## Computed volume per atom and formation energy for a set of crystals that contain nitrogen

This section reports the volume per atom and formation energy of 17 crystals that contain nitrogen. The values were calculated with UPET, using PET-MAD-S 1.6. Mean atomic masses were derived from the formulas and are not outputs of the calculations.

| crystal | structure | mean atomic mass (u) | volume per atom (Å³) | formation energy (eV/atom) |
|---|---|---|---|---|
| Mg3NF3 | Pm-3m | 20.6 | 10.6 | -2.83 |
| ZrTiN2 | R-3m | 41.8 | 10.8 | -1.93 |
| Zr2Hf2N3 | R3m | 83.1 | 13.6 | -1.68 |
| HfSi4GeN8 | I-4 | 34.0 | 10.7 | -1.05 |
| YAlGa4N6 | P3m1 | 39.9 | 12.2 | -0.89 |
| Zr3Ge3N8 | C2 | 43.1 | 12.6 | -0.86 |
| KTiCuN2 | P-4m2 | 35.7 | 16.0 | -0.70 |
| TaMo2N3 | P-6m2 | 69.1 | 10.3 | -0.70 |
| NbAlN | P4/nmm | 44.6 | 13.2 | -0.70 |
| AlGa3As2N2 | Cmm2 | 51.8 | 16.3 | -0.34 |
| InN | zinc blende | 64.4 | 15.6 | -0.11 |
| In5Sb3PN | R3m | 98.4 | 28.8 | -0.01 |
| Hg2NF | R3m | 108.5 | 19.3 | 0.11 |
| Ga2SbN | R3m | 68.8 | 19.2 | 0.12 |
| RbGaCuN2 | P-4m2 | 49.4 | 17.5 | 0.14 |
| Pd2BrN | P4_2 | 76.7 | 20.2 | 0.35 |
| In3Au3Sb2N2 | P4mm | 120.7 | 20.7 | 0.48 |

The formation energies roughly follow the volumes per atom, with the higher formation energies found mostly among the crystals of larger volume per atom. Compare Zr2Hf2N3 and TaMo2N3: the volume per atom is larger for Zr2Hf2N3 (13.6 Å³ against 10.3 Å³), whereas the formation energy of Zr2Hf2N3 is lower (-1.68 eV/atom against -0.70 eV/atom). This does not follow the tendency. Similarly, the results for In5Sb3PN and RbGaCuN2 do not fit the tendency. With 28.8 Å³ and 17.5 Å³, respectively, the volume per atom is larger for In5Sb3PN, but the formation energy of In5Sb3PN, -0.01 eV/atom, is lower than that of RbGaCuN2, 0.14 eV/atom. Whether each of these crystals can be synthesised is not established by such calculations. Some are known only as hypothetical structures.